### Worked example on crystals that contain indium: minimum direct gap, volume per atom and density

We calculated the minimum direct gap, volume per atom and density for 17 crystals that contain indium with PBE in SIESTA 5.4.2. The results are given in the table. We obtained the mean atomic mass from the formula of each crystal, not from the calculations. It should be kept in mind that calculations like these do not show whether all of these crystals can be made. Some exist only on paper.

```
crystal               minimum direct gap (eV)  volume per atom (Å³)  density (g/cm³)  mean atomic mass (u)
AlIn3N4 (P3m1)                            0.2                  15.0            5.917                  53.4
GaInAsP (I2_12_12_1)                      0.2                  25.4            4.746                  72.6
GaInN2 (R-3m)                             0.4                  11.6            7.626                  53.1
AlInAs2 (P-4m2)                           0.6                  26.6            4.553                  72.9
Ga5In2P7 (R3m)                            0.8                  22.8            4.128                  56.8
Ga3InN4 (Pm)                              0.8                  12.9            6.105                  47.5
Ga5InN6 (Cm)                              1.1                  12.6            6.030                  45.6
Ba2In2O5 (Pmm2)                           1.1                  17.6            6.122                  64.9
ScAl2In3N6 (Cm)                           1.3                  14.1            5.192                  44.0
In2GeSnO7 (Cm)                            1.3                  14.5            5.534                  48.5
YSc2InN4 (R-3m)                           1.6                  12.8            5.681                  43.7
AlGa2InO6 (P-3m1)                         1.8                  11.2            5.591                  37.7
AlInO3 (Cm)                               2.0                  11.9            5.284                  38.0
ScAl2InN4 (Pm)                            2.2                  12.8            4.358                  33.7
AlInBN3 (P2_1)                            2.5                  10.2            5.258                  32.4
ScAlInN3 (P2_1)                           2.6                  13.6            4.646                  38.1
Sc3InO6 (Cm)                              3.4                  12.7            4.510                  34.6
```

As a rule, though not without exceptions, the crystals with the higher mean atomic mass were also those with the larger volume per atom. This did not hold for GaInN2 and ScAlInN3. Although the mean atomic mass was higher for GaInN2 (53.1 u) than for ScAlInN3 (38.1 u), the volume per atom of GaInN2 (11.6 Å³) was smaller than that of ScAlInN3 (13.6 Å³).